The table lists the lattice thermal conductivity at 300 K, maximum zone-centre phonon frequency without LO shift and band gap of 11 crystals that contain cadmium, all calculated with PBEsol in VASP 6.6.1.

```json
[
  {"crystal": "Cd3HgTe4 (P3m1)", "lattice thermal conductivity at 300 K (W/(m K))": 2.16, "max. phonon at Γ, no LO shift (cm⁻¹)": 156.1, "band gap (eV)": 0.168},
  {"crystal": "MgCd3Se4 (P-43m)", "lattice thermal conductivity at 300 K (W/(m K))": 5.50, "max. phonon at Γ, no LO shift (cm⁻¹)": 274.6, "band gap (eV)": 0.977},
  {"crystal": "Cd2HgS3 (I-4m2)", "lattice thermal conductivity at 300 K (W/(m K))": 2.11, "max. phonon at Γ, no LO shift (cm⁻¹)": 282.0, "band gap (eV)": 0.438},
  {"crystal": "CdPbP2 (I-42d)", "lattice thermal conductivity at 300 K (W/(m K))": 14.43, "max. phonon at Γ, no LO shift (cm⁻¹)": 306.3, "band gap (eV)": 0.000},
  {"crystal": "MgCd2SeS2 (I-4m2)", "lattice thermal conductivity at 300 K (W/(m K))": 6.60, "max. phonon at Γ, no LO shift (cm⁻¹)": 336.9, "band gap (eV)": 1.315},
  {"crystal": "In2CdS4 (spinel)", "lattice thermal conductivity at 300 K (W/(m K))": 5.41, "max. phonon at Γ, no LO shift (cm⁻¹)": 350.9, "band gap (eV)": 1.170},
  {"crystal": "MgCd2S3 (P3m1)", "lattice thermal conductivity at 300 K (W/(m K))": 10.29, "max. phonon at Γ, no LO shift (cm⁻¹)": 354.8, "band gap (eV)": 1.498},
  {"crystal": "ZnCdO2 (P-4m2)", "lattice thermal conductivity at 300 K (W/(m K))": 16.49, "max. phonon at Γ, no LO shift (cm⁻¹)": 495.4, "band gap (eV)": 0.000},
  {"crystal": "MgCd2O3 (P-3m1)", "lattice thermal conductivity at 300 K (W/(m K))": 5.56, "max. phonon at Γ, no LO shift (cm⁻¹)": 496.3, "band gap (eV)": 0.598},
  {"crystal": "MgCdO2 (Pmmn)", "lattice thermal conductivity at 300 K (W/(m K))": 6.67, "max. phonon at Γ, no LO shift (cm⁻¹)": 501.7, "band gap (eV)": 1.044},
  {"crystal": "CdP2O6 (P-31m)", "lattice thermal conductivity at 300 K (W/(m K))": 17.55, "max. phonon at Γ, no LO shift (cm⁻¹)": 879.1, "band gap (eV)": 4.095}
]
```

No crystal in the table exceeds the lattice thermal conductivity at 300 K of CdP2O6, and none falls below that of Cd2HgS3. The maximum zone-centre phonon frequency without LO shift and the lattice thermal conductivity at 300 K tend to move together. Where the maximum zone-centre phonon frequency without LO shift is higher, the lattice thermal conductivity at 300 K is mostly higher too. MgCd2O3 and CdPbP2 go against this tendency. MgCd2O3 has the higher maximum zone-centre phonon frequency without LO shift (496.3 cm⁻¹ against 306.3 cm⁻¹), yet its lattice thermal conductivity at 300 K, 5.56 W/(m K), is lower than that of CdPbP2, 14.43 W/(m K). The maximum zone-centre phonon frequency without LO shift barely separates ZnCdO2 (495.4 cm⁻¹) from MgCdO2 (501.7 cm⁻¹), while the lattice thermal conductivity at 300 K does: 16.49 W/(m K) against 6.67 W/(m K). Crystals that contain oxygen (4 in the table) reach a mean lattice thermal conductivity at 300 K of 11.57 W/(m K), compared with 6.64 W/(m K) for the rest.